# Calculated net spin moment per atom and density of states near the Fermi level of crystals that contain nickel

The table lists the net spin moment per atom and density of states near the Fermi level of 9 crystals that contain nickel, calculated with PBE in FLEUR. Before these calculations, all structures had been relaxed with PBEsol. The mean atomic mass is not a calculated result but follows from the formula.

| crystal | net moment per atom (μB) | mean atomic mass (u) | DOS within 0.2 eV of the Fermi level (states/eV per atom) |
|---|---|---|---|
| PrNi2Si3 (P6/mmm) | 0.00 | 57 | 1.77 |
| Ni3Pt (R-3m) | 0.57 | 93 | 1.54 |
| MnCoNi5Pt (Pmmm) | 0.97 | 75 | 1.28 |
| YCoNi4 (Cmmm) | 0.44 | 64 | 1.14 |
| Co2NiAg (P3m1) | 0.97 | 71 | 1.03 |
| FeCoNiPt (Pmm2) | 1.36 | 92 | 1.00 |
| Fe2Co3Ni3 (P4mm) | 1.50 | 58 | 0.78 |
| Mn5Ni2Pt3 (P4/mmm) | 2.14 | 98 | 0.62 |
| Mn3Ni2PtSb3 (P3m1) | 1.33 | 94 | 0.25 |

As a rule, where the density of states near the Fermi level is higher, the net spin moment per atom is smaller. Exceptions exist. For Fe2Co3Ni3, the density of states near the Fermi level is 0.78 states/eV per atom and the net spin moment per atom 1.50 μB, for Mn3Ni2PtSb3 they are 0.25 states/eV per atom and 1.33 μB, so the density of states near the Fermi level of Fe2Co3Ni3 is higher while its net spin moment per atom is larger.